Crystals of space group P2_1, calculated effective electron mass and band gap

For 13 crystals of space group P2_1 we calculated the effective electron mass and band gap with r2SCAN in GPAW. The values are set out in the following table. Unlike the other columns, the mean atomic mass is fixed by the formula and not calculated.

| crystal | mean atomic mass (u) | electron mass (mₑ) | band gap (eV) |
|---|---|---|---|
| ScTaO4 | 48.3 | 2.254 | 3.650 |
| ZrHfO4 | 55.6 | 1.460 | 4.267 |
| Zr2Se3S | 75.2 | 0.590 | 0.712 |
| ZrGeO4 | 38.0 | 0.581 | 3.894 |
| Ge2PN3 | 36.4 | 0.567 | 1.071 |
| SiO2 | 20.0 | 0.555 | 6.375 |
| SiCO4 | 17.3 | 0.553 | 7.373 |
| KAgGeS3 | 52.6 | 0.457 | 2.339 |
| SiGeN2O | 28.9 | 0.425 | 4.517 |
| LiAgGeS3 | 47.3 | 0.373 | 2.028 |
| Zn2SiGeN4 | 35.9 | 0.273 | 3.228 |
| Pt2PN3 | 77.2 | 0.217 | 0.315 |
| ZnCd3Se4 | 89.8 | 0.104 | 1.204 |

A higher mean atomic mass tends to go with a smaller band gap, although not in every case. ZrHfO4 and Ge2PN3 are an exception: the mean atomic mass of ZrHfO4 is higher (55.6 u against 36.4 u), but its band gap of 4.267 eV is larger than that of Ge2PN3 (1.071 eV).

Averaged over the 6 crystals that contain oxygen, the band gap is 5.013 eV. For the others the mean is 1.557 eV. The band gap ranges from 0.315 eV for Pt2PN3 to 7.373 eV for SiCO4. These results say nothing about whether every crystal listed can be synthesised. Some are known only from calculation.